Distance to the site's neighbours, change in volume per atom and gap between filled and empty levels of point defects in crystals that contain germanium

The table below lists the distance to the site's neighbours, change in volume per atom and gap between filled and empty levels of 11 point defects in crystals that contain germanium, which I calculated with HISS in the unnamed code.

\begin{tabular}{lrrrrr}
\hline
crystal & crystal structure & defect & mean distance to neighbours (Å) & change in volume (\%) & gap between filled and empty levels (eV) \\
\hline
ZnGeAs2 & I-42d & Si-doped, cell of 40 atoms & 2.3595 & -0.5 & 1.6 \\
Ag2HgGeTe3S & Cm & Se-doped, cell of 32 atoms & 2.5401 & 0.8 & 0.8 \\
ZnGeSb2 & I-42d & Cd-doped, cell of 32 atoms & 2.7511 & 1.3 & 0.8 \\
CdAg2GeTe4 & I-42m & Sn-doped, cell of 32 atoms & 2.7452 & 1.3 & 0.9 \\
GeO2 & rutile & 6.25\% Se & 1.9726 & 1.5 & 3.9 \\
SiGe9 & I-4 & Sn-doped, cell of 40 atoms & 2.5744 & 1.5 & 1.1 \\
Mg2GeO4 & spinel & Cd-doped, cell of 56 atoms & 2.2119 & 1.6 & 6.0 \\
La2MgGeO6 & R-3 & Sb-doped, cell of 70 atoms & 2.0573 & 2.2 & 1.8 \\
ZnGeO3 & Pnma & P-doped, cell of 40 atoms & 2.2728 & 4.6 & 2.5 \\
CaGe2O5 & P-1 & 5\% Se & 2.3404 & 4.9 & 4.7 \\
MgGeO3 & R-3 & 16.7\% S & 2.5045 & 21.3 & 5.6 \\
\hline
\end{tabular}

Crystals with a larger change in volume per atom mostly had a larger gap between filled and empty levels as well. One exception was Cd-doped ZnGeSb2: its change in volume per atom was larger than that of Si-doped ZnGeAs2 (1.3 % against -0.5 %), yet its gap between filled and empty levels was smaller (0.8 eV against 1.6 eV). Taking only the 6 crystals that contain oxygen, I got a mean gap between filled and empty levels of 4.1 eV. The others gave a mean of 1.0 eV.